# Formation energies in crystals of space group C2/m

Listed below are 17 crystals of space group C2/m with their formation energies, as computed with PBE in Quantum ESPRESSO. Values of the mean atomic mass were not calculated but follow from the composition stated in the formula.

```
crystal     formation energy (eV/atom)  mean atomic mass (u)
Ge3Sn4                          0.1836                 98.96
MgAl10In                        0.0432                 34.08
InAg                            0.0167                111.34
Si2Ge                           0.0146                 42.93
Mg5Cd                          −0.0435                 38.99
Sb2Te2S                        −0.1266                106.16
TiAl4                          −0.1917                 31.16
W3MoSi6Ge2                     −0.2538                 80.10
Al6Cu2Rh                       −0.2709                 43.54
HfTaMoC3                       −0.5393                 81.90
TaMoN2                         −0.6957                 76.23
LiAg3Rh2O6                     −0.7054                 52.70
ZrTa5C6                        −0.7194                 89.00
Ti3Ta2NbC6                     −0.8168                 55.87
ZrHf5N6                        −1.7181                 88.98
La4CuPdO8                      −2.4413                 60.97
Ti2TaNbO8                      −2.8203                 41.47
```

Among the crystals listed, the mean atomic mass gives no clear indication of the formation energy. Of the crystals listed, Ge3Sn4 has the highest formation energy (0.1836 eV/atom) and Ti2TaNbO8 the lowest (−2.8203 eV/atom). The 3 crystals in the table that contain oxygen differ in mean formation energy from the others: −1.9890 eV/atom compared with −0.3655 eV/atom.